## Calculated values: density of states near the Fermi level, work function and mean nearest-neighbour distance of films that contain lanthanum

The table below lists the density of states near the Fermi level, work function and mean nearest-neighbour distance of 7 films that contain lanthanum, calculated with AM05 in SIESTA.

| crystal | crystal structure | film | DOS within 0.2 eV of the Fermi level (states/eV per atom) | work function (eV) | mean nearest-neighbour distance (Å) |
|---|---|---|---|---|---|
| LaNi2Ge2(100) | I4/mmm | 8.3 Å | 0.7 | 3.6 | 2.458 |
| LaCd(110) | – | 11 Å, Cd at the surface | 1.1 | 2.2 | 3.266 |
| La2MgCd(110) | – | 11 Å, Mg at the surface | 1.1 | 2.2 | 3.294 |
| La2ZnCd(110) | – | 11 Å, Zn at the surface | 1.1 | 2.1 | 3.177 |
| La2Bi(100) | I4/mmm | 6.9 Å | 1.6 | 2.1 | 3.346 |
| La2CdHg(110) | – | 11 Å, Hg at the surface | 1.0 | 2.0 | 3.217 |
| RbLi4La(11-20) | P6/mmm | 7.8 Å | 0.7 | 1.9 | 3.204 |

The largest work function belongs to LaNi2Ge2(100) (3.6 eV), the smallest to RbLi4La(11-20) (1.9 eV). Knowing the work function of a crystal in this table gives little indication of its density of states near the Fermi level.